## Calculated bulk modulus, density and band gap of crystals of space group I-4m2 that contain silicon

Here are the calculated bulk modulus, density and band gap of 6 crystals of space group I-4m2 that contain silicon. Method: PBEsol, run in the unnamed code.

```
crystal    bulk modulus (GPa)  density (g/cm³)  band gap (eV)
Si4PbC5                192.67              5.4           0.78
Si4SnC5                201.76              4.3           1.04
NiPtSi                 208.96             11.4           0.00
Si4GeC5                214.56              3.8           1.27
Hf2SiGeO8              220.20              7.2           4.80
LuTaSi2O8              221.96              6.9           3.56
```

LuTaSi2O8 has the highest bulk modulus, at 221.96 GPa. Si4PbC5 has the lowest bulk modulus, at 192.67 GPa. A larger band gap tends to go with a higher bulk modulus. Not all crystals follow this. Si4PbC5 has a larger band gap than NiPtSi, 0.78 eV against 0.00 eV. Its bulk modulus, 192.67 GPa, is still lower than the 208.96 GPa of NiPtSi. Down the group, the bulk modulus falls at each step: Si4GeC5 214.56 GPa, Si4SnC5 201.76 GPa, Si4PbC5 192.67 GPa. The 3 crystals that contain carbon have a mean bulk modulus of 203.00 GPa. For the others, the mean is 217.04 GPa. The band gaps here come from PBEsol. They are usually smaller than measured values.